### Results for point defects in crystals that contain chromium (maximum shift of a host atom and outward shift of the neighbours)

What follows are calculated maximum shift of a host atom and outward shift of the neighbours for 8 point defects in crystals that contain chromium. I did the calculations in VASP 6.6.1 at the PBEsol level.

```
crystal    crystal structure                                             defect  max. shift of a host atom (Å)  mean outward shift of neighbours (Å)
TaCrMo2N4              P-6m2                       Ta vacancy, cell of 31 atoms                          0.111                                   0.0
ZrCr2            cubic Laves                Zr-on-Cr antisite, cell of 24 atoms                          0.117                                   0.1
ZnCr2O4               spinel                       Zn vacancy, cell of 27 atoms                          0.127                                   0.1
Cr2FeS4               spinel                        S vacancy, cell of 27 atoms                          0.172                                   0.1
CrAsBr                   R3m  As-on-Br antisite (site 1 of 2), cell of 24 atoms                          0.228                                  −0.2
Cr2CoO4               spinel                       Cr vacancy, cell of 27 atoms                          0.246                                   0.2
TaCrO4                  Cmmm                       Ta vacancy, cell of 23 atoms                          0.250                                   0.2
CrGeTe3                    –         Te-on-Cr antisite, sheet, cell of 30 atoms                          0.276                                   0.3
```

The maximum shift of a host atom ranges from 0.111 Å for the Ta vacancy in TaCrMo2N4 up to 0.276 Å for the Te-on-Cr antisite in CrGeTe3. As far as I can see, maximum shift of a host atom and outward shift of the neighbours tend to rise together here. I'd point out the As-on-Br antisite in CrAsBr and the Zr-on-Cr antisite in ZrCr2 as a counterexample. The As-on-Br antisite in CrAsBr has a maximum shift of a host atom of 0.228 Å and the Zr-on-Cr antisite in ZrCr2 one of 0.117 Å, while their outward shifts of the neighbours are −0.2 Å and 0.1 Å, so the outward shift of the neighbours of the As-on-Br antisite in CrAsBr is smaller.